For 7 crystals that contain chlorine, the table gives the minimum direct gaps. These are calculated values, obtained with LDA in Quantum ESPRESSO. Before these calculations, the structures were relaxed with a different method, r2SCAN+D3(BJ). The mean atomic mass is not a result of the calculations. It follows directly from the formula of each crystal.

```
crystal,structure,minimum direct gap (eV),mean atomic mass (u)
CdCl2,R-3m,3.348,61.1
BiClO,P4/nmm,2.835,86.8
ZrCl4,P2/c,3.465,46.6
YCl3,C2/m,4.418,48.8
ZnCdBr2Cl2,Cm,3.020,68.1
ZrNCl,R-3m,2.068,46.9
TiCl2F2,Cmmm,1.194,31.4
```

The minimum direct gap ranges from 1.194 eV for TiCl2F2 up to 4.418 eV for YCl3. If we sort the crystals by minimum direct gap, their mean atomic mass follows no clear pattern.